**Density, density of states near the Fermi level and mean nearest-neighbour distance of crystals that contain tantalum**

Below are calculated density, density of states near the Fermi level and mean nearest-neighbour distance for 18 crystals that contain tantalum. Method: vdW-DF-cx, program: SIESTA.

\begin{tabular}{lrrr}
\hline
crystal & density (g/cm³) & DOS within 0.2 eV of the Fermi level (states/eV per atom) & mean nearest-neighbour distance (Å) \\
\hline
TaWC (P3m1) & 16.00 & 0.33 & 2.14 \\
TaVW2 (P4/mmm) & 15.99 & 0.75 & 2.72 \\
HfTa3N4 (C2/m) & 14.67 & 0.31 & 2.23 \\
TaGe2 (P6\_222) & 11.14 & 0.37 & 2.68 \\
ZrTa2Nb2N5 (R-3m) & 10.79 & 0.42 & 2.20 \\
HfTaSi2Ge2 (C2) & 9.66 & 0.27 & 2.63 \\
TaPtTe2S2 (P2/m) & 8.79 & 0.48 & 2.56 \\
TaWTe2S2 (Cm) & 8.76 & 0.69 & 2.55 \\
TaGe (zinc blende) & 8.66 & 0.81 & 2.51 \\
TaMoTe4 (Pm) & 8.56 & 0.61 & 2.76 \\
TaSbCl (P3m1) & 8.54 & 0.43 & 2.68 \\
TaSe2 (P6\_3/mmc) & 8.49 & 0.84 & 2.61 \\
TaWSe2S2 (P-6m2) & 8.24 & 0.45 & 2.52 \\
Li2TaO2 (P-3m1) & 8.16 & 0.18 & 1.92 \\
TaSiC2 (P-4m2) & 7.85 & 0.24 & 1.97 \\
TaNbTe3S (P3m1) & 7.68 & 1.11 & 2.70 \\
TaNbS5 (Amm2) & 4.28 & 0.58 & 2.38 \\
TaVS5 (Amm2) & 4.03 & 0.55 & 2.30 \\
\hline
\end{tabular}

Density of states near the Fermi level and density show no clear connection in this set of crystals. The density hardly differs between TaSbCl (8.54 g/cm³) and TaSe2 (8.49 g/cm³), yet the density of states near the Fermi level does: 0.43 states/eV per atom against 0.84 states/eV per atom.